## Table of mean nearest-neighbour distance, in-plane Young's modulus and band gap for single layers that contain sulfur

This entry collects the mean nearest-neighbour distance, in-plane Young's modulus and band gap of 7 single layers that contain sulfur. The values are results of PBEsol calculations performed with GPAW 26.7.0.

| crystal | mean nearest-neighbour distance (Å) | in-plane Young's modulus (N/m) | band gap (eV) |
|---|---|---|---|
| Cs2S | 3.34 | 9 | 1.4 |
| Mo2Te2SeS | 2.52 | 104 | 1.3 |
| AlGa3TeSeS2 | 2.42 | 70 | 1.1 |
| HgGeS2 | 2.48 | 9 | 0.2 |
| FeS | 2.16 | 84 | 0.0 |
| VSeS | 2.38 | 88 | 0.0 |
| Ta2SiS2 | 2.50 | 103 | 0.0 |

The mean nearest-neighbour distance generally increases with the band gap. Where the band gap is larger, the mean nearest-neighbour distance is for the most part larger too. The tendency does not hold for AlGa3TeSeS2 and Ta2SiS2. With a band gap of 1.1 eV, AlGa3TeSeS2 lies above Ta2SiS2 at 0.0 eV, yet the mean nearest-neighbour distance of AlGa3TeSeS2 is smaller, with 2.42 Å against 2.50 Å.